Table of minimum direct gap and formation energy for crystals that contain magnesium

The following 13 crystals that contain magnesium were calculated with LDA. The program was GPAW 26.7.0. The table shows their minimum direct gap and formation energy.

```
crystal            minimum direct gap (eV)  formation energy (eV/atom)
Mg3Cd4HgTe8 (Pm)                      0.83                       −0.51
Cs2MgAsI (Ima2)                       1.03                       −0.95
MgCdSnS3 (P3m1)                       1.08                       −0.88
BaMgFeH6 (F-43m)                      1.35                       −0.44
MgSn2O4 (Imma)                        1.51                       −2.05
Mg4PbSe5 (Imm2)                       1.63                       −1.02
Mg2FeH6 (Fm-3m)                       1.79                       −0.50
MgSi2O4 (Imma)                        1.94                       −2.55
MgGe2O4 (Imma)                        2.18                       −2.09
MgZn2S3 (Cc)                          2.47                       −1.10
MgO (zinc blende)                     3.72                       −2.88
MgHf2ZnO6 (R3)                        4.61                       −3.19
MgSiO3 (C2/c)                         4.96                       −3.11
```

The formation energy reaches its maximum for BaMgFeH6 and its minimum for MgHf2ZnO6. The two values are −0.44 eV/atom and −3.19 eV/atom. An inverse trend is visible. Crystals with a higher formation energy mostly show a smaller minimum direct gap. Mg2FeH6 is an exception. Its formation energy is higher than that of Cs2MgAsI (−0.50 eV/atom against −0.95 eV/atom). Yet its minimum direct gap, 1.79 eV, is larger than that of Cs2MgAsI, 1.03 eV. BaMgFeH6 and Mg3Cd4HgTe8 also run against the tendency. With −0.44 eV/atom, the formation energy of BaMgFeH6 is higher than the −0.51 eV/atom of Mg3Cd4HgTe8. The minimum direct gap of BaMgFeH6, at 1.35 eV, is larger than that of Mg3Cd4HgTe8, at 0.83 eV. A single element changes in the series MgSi2O4 −2.55 eV/atom, MgGe2O4 −2.09 eV/atom, MgSn2O4 −2.05 eV/atom, each time to the one below it. The formation energy goes up each time.